## Minimum direct gap and formation energy in crystals of two elements, computed values

Below are 11 crystals of two elements. We calculated their minimum direct gap and formation energy with rev-vdW-DF2, using CP2K. The mean atomic mass is not a calculated result. It follows from the formula.

| crystal | minimum direct gap (eV) | formation energy (eV/atom) | mean atomic mass (u) |
|---|---|---|---|
| NaCl (rock salt) | 5.015 | -1.97 | 29.2 |
| Si3N4 (I-43d) | 4.214 | -1.13 | 20.0 |
| SiC (wurtzite) | 4.080 | -0.25 | 20.0 |
| GeN2 (Pa-3) | 2.539 | 0.11 | 33.5 |
| ZnS (wurtzite) | 1.927 | -0.92 | 48.7 |
| Ge3N4 (I-43d) | 1.526 | -0.08 | 39.1 |
| HgS (P3_221) | 1.084 | -0.23 | 116.3 |
| ZnTe (zinc blende) | 0.939 | -0.42 | 96.5 |
| SnC3 (P-4m2) | 0.599 | 1.55 | 38.7 |
| WSe3 (P4/ncc) | 0.502 | 0.00 | 105.2 |
| Si3Ge7 (R3m) | 0.309 | 0.03 | 59.3 |

NaCl has the lowest formation energy of all entries. SnC3 has the highest formation energy. Compare the minimum direct gap and formation energy columns. Mostly, where the minimum direct gap is larger, the formation energy is lower.

Not all crystals follow it. GeN2 has a larger minimum direct gap than ZnTe, 2.539 eV versus 0.939 eV. Its formation energy, however, is higher: 0.11 eV/atom versus -0.42 eV/atom. There is a further exception. SiC has a larger minimum direct gap than ZnS, 4.080 eV against 1.927 eV. Its formation energy, however, is higher. The values are -0.25 eV/atom for SiC and -0.92 eV/atom for ZnS.